Computed values of formation energy, mean nearest-neighbour distance and density for crystals of space group F-43m

My calculations with MACE-MPA-0 in MACE 0.3.16 gave the formation energy, mean nearest-neighbour distance and density of the 13 crystals of space group F-43m shown in the table. I added the mean atomic mass for comparison. It is taken from the formula and is not an output of the calculations.

| crystal | mean atomic mass (u) | formation energy (eV/atom) | mean nearest-neighbour distance (Å) | density (g/cm³) |
|---|---|---|---|---|
| CaLiPb2 | 115.35 | −0.246 | 3.35 | 6.607 |
| MnInAgPd | 96.01 | −0.161 | 2.82 | 9.196 |
| TiAlCuPt | 83.37 | −0.709 | 2.66 | 9.509 |
| Li3TaTe2Se2 | 76.86 | −0.889 | 2.57 | 3.801 |
| ZrNi4Sn | 74.12 | −0.395 | 2.58 | 8.976 |
| BaSrHfPbO6 | 70.66 | −2.663 | 2.26 | 7.709 |
| ZrZnNi4 | 65.23 | −0.409 | 2.53 | 8.278 |
| BaTaAlPbO6 | 64.85 | −2.755 | 2.15 | 8.409 |
| BaSrDySbO6 | 60.52 | −2.819 | 2.22 | 6.651 |
| Zn2SeS | 60.45 | −0.758 | 2.40 | 4.572 |
| TiAl4W | 56.61 | −0.109 | 2.67 | 6.213 |
| ZnCdRh4O8 | 51.24 | −1.001 | 2.07 | 7.024 |
| BaSO4 | 38.90 | −2.287 | 1.76 | 3.856 |

Crystals with a higher formation energy mostly have a larger mean nearest-neighbour distance as well, though this is a tendency and not a strict rule. An example that breaks the pattern is BaSO4 compared with BaSrDySbO6. Its formation energy (−2.287 eV/atom) is higher than that of BaSrDySbO6 (−2.819 eV/atom), and still its mean nearest-neighbour distance (1.76 Å) is smaller than the 2.22 Å of BaSrDySbO6. The comparison of TiAl4W with CaLiPb2 breaks the tendency too: TiAl4W has a higher formation energy, −0.109 eV/atom rather than −0.246 eV/atom, but a mean nearest-neighbour distance that is smaller, 2.67 Å rather than 3.35 Å. The formation energy ranges from −2.819 eV/atom for BaSrDySbO6 to −0.109 eV/atom for TiAl4W. The mean formation energy is −2.631 eV/atom among the 4 crystals that contain barium and −0.520 eV/atom among those that do not.